Here are 9 sheets that contain sulfur, and for each one we've got the minimum direct gap, mean nearest-neighbour distance and ionisation energy, computed with LAK using VASP.

```
crystal     minimum direct gap (eV)  mean nearest-neighbour distance (Å)  ionisation energy (eV)
HfS2                            2.7                               2.5564                    6.96
Bi2S3                           2.1                               2.8092                    6.83
Zr2SeS3                         1.5                               2.6037                    6.64
InS                             2.2                               2.5511                    6.61
GaS                             3.1                               2.3559                    6.49
Zr2TiSe3S3                      1.2                               2.5372                    6.22
Hf2TiSe3S3                      1.2                               2.5311                    6.16
WS2                             1.9                               2.4250                    5.87
AlS                             3.6                               2.3108                    5.64
```

HfS2 has the highest ionisation energy here, 6.96 eV. At the other end is AlS, with 5.64 eV. Roughly speaking, crystals with a larger mean nearest-neighbour distance tend to have a higher ionisation energy too. It doesn't hold for Hf2TiSe3S3 compared with GaS. Its mean nearest-neighbour distance is larger (2.5311 Å against 2.3559 Å), yet its ionisation energy, at 6.16 eV, is lower than that of GaS, at 6.49 eV.